Table of density and effective electron mass for crystals of space group P-62m

Listed here are 6 crystals of space group P-62m together with their density and effective electron mass, as calculated in the unnamed plane-wave code at the r2SCAN+rVV10 level.

| crystal | density (g/cm³) | electron mass (mₑ) |
|---|---|---|
| Si3GeSn2C6 | 3.96 | 0.390 |
| Si3Ge2SnC6 | 3.72 | 0.429 |
| K5AgTe3 | 2.99 | 0.269 |
| K5AgSe3 | 2.83 | 0.288 |
| K5AgS3 | 2.33 | 0.339 |
| B6P5N | 2.02 | 0.210 |

The density is highest for Si3GeSn2C6, at 3.96 g/cm³, and lowest for B6P5N, at 2.02 g/cm³. As a rule, though not always, a higher density comes with a larger effective electron mass. K5AgTe3 does not follow this pattern: its density is higher than that of K5AgS3 (2.99 g/cm³ against 2.33 g/cm³), yet its effective electron mass is smaller (0.269 mₑ against 0.339 mₑ). The density increases steadily through K5AgS3 2.33 g/cm³, K5AgSe3 2.83 g/cm³, K5AgTe3 2.99 g/cm³, where a single element is exchanged for the next one down the group.